## Table of lattice parameter c, band gap and mean nearest-neighbour distance: crystals of space group Imma that contain zinc

Here we compare 7 crystals of space group Imma that contain zinc by their lattice parameter c, band gap and mean nearest-neighbour distance. The values are not measured but calculated, with r2SCAN in VASP. It should be borne in mind that such calculations say nothing about whether each of these crystals can be prepared. Some are known only on paper.

```
crystal      c (Å)  band gap (eV)  mean nearest-neighbour distance (Å)
MgZnSnO4    8.6963           2.15                                2.021
LaZn2       7.4318           0.00                                2.794
ZnAlGaO4    8.2319           3.93                                1.933
Zn3SiO      5.9034           0.00                                2.234
MgZnO2      5.9885           2.53                                2.108
ZnAlInO4    8.5848           2.77                                1.971
Mg3ZnTeSe3  7.8488           0.97                                2.706
```

As a rule, though not always, the crystals whose band gap is larger are those whose mean nearest-neighbour distance is smaller. Not every pair fits, however. For MgZnO2 and MgZnSnO4 the band gap is 2.53 eV and 2.15 eV, and the mean nearest-neighbour distance is 2.108 Å and 2.021 Å, so the larger band gap here goes with the larger mean nearest-neighbour distance.